Computed mean nearest-neighbour distance and transverse speed of sound: crystals of space group P-43m

Using UPET with PET-MAD-S 1.6, we computed mean nearest-neighbour distance and transverse speed of sound for 12 crystals of space group P-43m. The values follow.

| crystal | mean nearest-neighbour distance (Å) | transverse speed of sound (km/s) |
|---|---|---|
| Ga4As3N | 2.2033 | 2.9 |
| Zn3CdTe4 | 2.6782 | 1.9 |
| AlIn3As4 | 2.5384 | 2.3 |
| MgZn3Se4 | 2.4737 | 2.3 |
| Cd4SeS3 | 2.5627 | 1.7 |
| Al4SbP3 | 2.4305 | 3.7 |
| SiC7 | 1.6317 | 10.3 |
| Ga4AsN3 | 2.0553 | 3.7 |
| Zn3As2P4 | 2.4304 | 2.2 |
| Y4P2Se3 | 2.7474 | 1.3 |
| Cu4IBr3 | 2.4752 | 1.5 |
| GaB3P4 | 2.0463 | 5.7 |

The largest mean nearest-neighbour distance belongs to Y4P2Se3 (2.7474 Å), the smallest to SiC7 (1.6317 Å). Crystals whose mean nearest-neighbour distance is larger tend to have a lower transverse speed of sound. One case against the tendency is Zn3CdTe4 versus Cu4IBr3: mean nearest-neighbour distance 2.6782 Å against 2.4752 Å, but transverse speed of sound 1.9 km/s against 1.5 km/s, so the transverse speed of sound of Zn3CdTe4 is higher.